For 7 films that contain scandium, the band gap, density of states near the Fermi level, surface energy and work function given below were calculated with PBEsol using CP2K.

| crystal | crystal structure | film | band gap (eV) | DOS within 0.2 eV of the Fermi level (states/eV per atom) | surface energy (J/m²) | work function (eV) |
|---|---|---|---|---|---|---|
| YSc2(11-20) | R-3m | 8.4 Å | 0.000 | 2.03 | 1.2 | 3.06 |
| ScVSiGe(010) | Pmc2_1 | 10.1 Å | 0.000 | 1.02 | 2.1 | 4.38 |
| MgSc2Al(110) | Heusler | 9.7 Å | 0.000 | 0.96 | 1.4 | 4.16 |
| Sc2Ni2Sn(100) | P4/mbm | 3.5 Å | 0.000 | 0.78 | 1.6 | 3.38 |
| ScHf2C3(10-10) | P-3m1 | 11.3 Å | 0.000 | 0.36 | 3.9 | 4.06 |
| ScNbC2(11-20) | R-3m | 9.5 Å | 0.000 | 0.29 | 3.2 | 3.60 |
| YScAs2(110) | P4/mmm | 11.2 Å | 0.000 | 0.09 | 0.8 | 4.37 |

The surface energy ranges from 0.8 J/m² for YScAs2(110) to 3.9 J/m² for ScHf2C3(10-10). No clear link between surface energy and density of states near the Fermi level can be seen in these values.